Unnamed-code calculations with r2SCAN provided the effective electron mass, lattice parameter a and minimum optical phonon frequency of the 8 crystals of space group I-42m that contain sulfur in the table.

| crystal | electron mass (mₑ) | a (Å) | min. optical phonon at Γ (cm⁻¹) |
|---|---|---|---|
| TiZnCu2S4 | 1.136 | 5.35 | 75.4 |
| SrLi2SnS4 | 0.674 | 6.69 | 100.2 |
| Be2InCuS4 | 0.297 | 5.14 | 109.6 |
| KMg2InS4 | 0.284 | 6.53 | 87.4 |
| MgCu2SiS4 | 0.277 | 5.39 | 86.7 |
| Mg2GaAgS4 | 0.242 | 5.74 | 60.9 |
| Mg2GaAuS4 | 0.217 | 5.69 | -33.4 |
| MgAg2SnS4 | 0.197 | 5.66 | 47.1 |

In general, the effective electron mass is larger where the minimum optical phonon frequency is higher. Be2InCuS4 departs from this tendency: its minimum optical phonon frequency is higher than that of TiZnCu2S4 (109.6 cm⁻¹ against 75.4 cm⁻¹), yet its effective electron mass is smaller (0.297 mₑ against 1.136 mₑ). The minimum optical phonon frequency ranges from -33.4 cm⁻¹ for Mg2GaAuS4 to 109.6 cm⁻¹ for Be2InCuS4. The mean minimum optical phonon frequency is 49.7 cm⁻¹ for the 5 crystals that contain magnesium and 95.1 cm⁻¹ for the rest. The phonon frequencies in the table include negative values, which stand for imaginary frequencies. The structure is accordingly not stable in this form.